Computed values of volume per atom, minimum optical phonon frequency, Fermi velocity and band gap for crystals of three elements

Listed in the table are the volume per atom, minimum optical phonon frequency, Fermi velocity and band gap of 7 crystals of three elements, computed with rVV10 using the VASP 6.6.1 code.

```
crystal     structure  volume per atom (Å³)  min. optical phonon at Γ (cm⁻¹)  mean Fermi velocity (×10⁵ m/s)  band gap (eV)
NbCoSb   half-Heusler                18.319                              181                           1.950          0.000
TiTeS            P3m1                23.905                              107                           2.528          0.000
TiSeS            P3m1                21.060                              118                           2.916          0.000
InBP2           P-6m2                24.084                             −199                           2.966          0.000
HfTeS            P3m1                27.033                               82                           3.234          0.000
CdPbSe2        P4/mmm                27.546                               26                           5.732          0.000
CdSnSe2        P4/mmm                26.337                               40                           7.030          0.000
```

As a rule, though not without exceptions, the crystals whose volume per atom is larger have a lower minimum optical phonon frequency. Not every pair follows this pattern. Compare HfTeS and InBP2: HfTeS has the larger volume per atom, 27.033 Å³ to 24.084 Å³, and still its minimum optical phonon frequency, 82 cm⁻¹, is higher than the −199 cm⁻¹ of InBP2. In the table of phonon frequencies, a negative entry is how an imaginary frequency is usually written. An imaginary frequency means that the structure is not stable in this form.